# Mean nearest-neighbour distance and surface energy of films that contain molybdenum

For 10 films that contain molybdenum I computed the mean nearest-neighbour distance and surface energy with MACE-MPA-0. The calculations were carried out in MACE 0.3.16, and the table summarizes the results.

| crystal | crystal structure | film | mean nearest-neighbour distance (Å) | surface energy (J/m²) |
|---|---|---|---|---|
| MoB2(11-20) | R-3m | 9.0 Å | 1.91 | 3.12 |
| TiMoN(110) | I4_1md | 7.4 Å | 2.01 | 2.41 |
| W2MoSi5Ge(010) | Cm | 6.8 Å | 2.56 | 1.86 |
| MnAl2Mo3(110) | P4mm | 6.6 Å | 2.58 | 2.16 |
| IrMo(11-20) | WC type | 6.9 Å | 2.60 | 3.03 |
| W2Mo3(100) | C2/m | 12.8 Å | 2.67 | 3.15 |
| W6Mo(11-20) | R-3 | 11.9 Å | 2.68 | 3.53 |
| Nb3Mo4(001) | C2/m | 7.1 Å | 2.70 | 2.79 |
| TaWMo(11-20) | P3m1 | 6.8 Å | 2.73 | 3.01 |
| MoPb2(0001) | P6_222 | 12.6 Å | 2.90 | 0.44 |

Of the crystals in the table, W6Mo(11-20) has the highest surface energy, 3.53 J/m², and MoPb2(0001) has the lowest, 0.44 J/m². Across this set, the surface energy does not follow the mean nearest-neighbour distance in any clear way.